For 14 crystals of space group R3, the table gives the elastic constant C12, formation energy, elastic constant C13 and elastic constant C11 as calculated with PET-OMat-S in UPET.

```
crystal     C12 (GPa)  formation energy (eV/atom)  C13 (GPa)  C11 (GPa)
Fe6RuOsC8         134                       0.541         84     383.11
Si11C              55                       0.093         40     183.52
Fe3Co3Pd          119                       0.053        103     248.40
Si11Sn             49                       0.051         32     155.90
Co3Ni3Pd          120                       0.029         88     314.49
Co3NiSn4           83                       0.028         87     177.44
Fe4Si3Pb           84                      -0.005         84     220.10
MnBe3AgAu3        151                      -0.035         87     132.74
PtIr3Sn4          115                      -0.153        115     218.27
Zn4Ni3Pt          127                      -0.211        120     168.05
MnRu3Ge4          107                      -0.224         86     260.96
Ti3FeSi4          142                      -0.476         95     209.88
Al4Ni3Pt          105                      -0.740        111     260.58
Al4CuPt3          126                      -0.865        127     254.30
```

Of all entries, Fe6RuOsC8 shows the highest formation energy (0.541 eV/atom), while Al4CuPt3 shows the lowest formation energy (-0.865 eV/atom). Crystals with a higher elastic constant C13 mostly have a lower formation energy. The tendency fails for Fe3Co3Pd against MnRu3Ge4: the elastic constant C13 of Fe3Co3Pd is higher (103 GPa versus 86 GPa), and still its formation energy is higher (0.053 eV/atom versus -0.224 eV/atom).